Distance to the site's neighbours and change in volume per atom of point defects in crystals that contain copper

Collected here are 8 point defects in crystals that contain copper together with their distance to the site's neighbours and change in volume per atom, as calculated in CP2K with PBE+D3.

```
crystal,crystal structure,defect,mean distance to neighbours (Å),change in volume (%)
AlCu3,Pmmn,25% Zn,2.58,-0.190
CuTe,Pmmn,25% Bi,2.82,-0.059
Cu3AsSe4,I-42m,8.33% Zn,2.47,1.039
Cu3AsS4,Pmn2_1,"Se-doped, cell of 32 atoms",2.40,1.056
GaInCu2Se4,I-4,"Mg-doped, cell of 32 atoms",2.59,2.505
CuBS2,I-42d,"Ge-doped, cell of 32 atoms",2.36,5.034
Cu5Sn2Te7,C2,20% In,2.85,7.663
CuS,P6_3/mmc,16.7% Br,2.73,8.300
```

Of the crystals in the table, Cu5Sn2Te7 with 20% In has the largest distance to the site's neighbours, at 2.85 Å, while Ge-doped CuBS2 has the smallest, at 2.36 Å. Sorting the crystals by distance to the site's neighbours leaves their change in volume per atom without any recognisable pattern. The mean distance to the site's neighbours is 2.50 Å for the 3 crystals that contain sulfur and 2.66 Å for those that do not.